Calculated densities of states near the Fermi level of crystals of space group P6_3/mmc

Calculations with RPBE, carried out in Elk 10.4.9, give the densities of states near the Fermi level of the 6 crystals of space group P6_3/mmc listed below. All calculations start from structures relaxed earlier with PBE. As for the mean atomic mass, it follows from the formula rather than from the calculations.

```
crystal  DOS within 0.2 eV of the Fermi level (states/eV per atom)  mean atomic mass (u)
HfC                                                            0.1                  95.3
TaC                                                            0.4                  96.5
Rh3W                                                           0.8                 123.1
Rh3Mo                                                          0.8                 101.2
Rh3Re                                                          1.1                 123.7
Rh3Ru                                                          1.5                 102.5
```

Where the mean atomic mass is higher, the density of states near the Fermi level is mostly higher too. Compared with Rh3Ru, Rh3W has the higher mean atomic mass (123.1 u against 102.5 u). Even so, its density of states near the Fermi level is lower: 0.8 states/eV per atom against 1.5 states/eV per atom. The density of states near the Fermi level spans from 0.1 states/eV per atom for HfC up to 1.5 states/eV per atom for Rh3Ru.